## Ionisation energy and band gap computed for films that contain sulfur

The following table gives calculated values of ionisation energy and band gap for 8 films that contain sulfur. All calculations used PBE and were run in GPAW 26.7.0. The crystal structures were relaxed beforehand with PBEsol.

```
crystal             crystal structure                     film  ionisation energy (eV)  band gap (eV)
CdSO4(100)                     Pmn2_1                    6.5 Å                    7.47           3.00
Hf2SO3(001)                         –   10 Å, S at the surface                    6.85           2.52
ZnS(11-20)                   wurtzite                    7.6 Å                    6.25           2.82
LiScS2(11-20)                   P-6m2                    4.3 Å                    5.54           2.04
Al5GaSeC3S2(10-10)                  –  10 Å, Ga at the surface                    4.93           1.48
PbSnS2(10-10)                    R-3m                    5.9 Å                    4.28           0.47
SrS(110)                            –   8 Å, Sr at the surface                    4.18           2.27
CaPbS2(11-20)                    R-3m                    6.1 Å                    3.80           0.32
```

The band gap is largest for CdSO4(100) and smallest for CaPbS2(11-20), at 3.00 eV and 0.32 eV respectively. Crystals with a larger band gap tend to have a higher ionisation energy as well. Compare SrS(110) and Al5GaSeC3S2(10-10): the band gap is 2.27 eV for SrS(110) and 1.48 eV for Al5GaSeC3S2(10-10), so SrS(110) has the larger band gap. Its ionisation energy, however, is lower: 4.18 eV against 4.93 eV.